**Computed elastic constant C44 and Poisson's ratio across crystals that contain antimony**

Each of the 9 crystals that contain antimony in the table was calculated with PET-OMat-S in UPET 0.3.1, and the columns give the resulting elastic constant C44 and Poisson's ratio.

| crystal | C44 (GPa) | Poisson's ratio |
|---|---|---|
| MgSb2C2 (P-3m1) | 0.6 | 0.23 |
| AlGaBiSb (P3m1) | 20.3 | 0.26 |
| Ga3In4Sb7 (R3m) | 17.6 | 0.28 |
| Ir7Sb (Fm-3m) | 191.2 | 0.28 |
| In4Sb3As (P-43m) | 25.8 | 0.28 |
| In2SbAs (P-4m2) | 28.1 | 0.29 |
| Ce2GaSb4As (I4mm) | 19.5 | 0.34 |
| Cu2SnSb (P-6m2) | 33.1 | 0.35 |
| InTlSbN (P3m1) | 0.5 | 0.43 |

Of all entries, InTlSbN has the highest Poisson's ratio, 0.43, and MgSb2C2 the lowest, 0.23. In this table, Poisson's ratio and elastic constant C44 show no clear relation.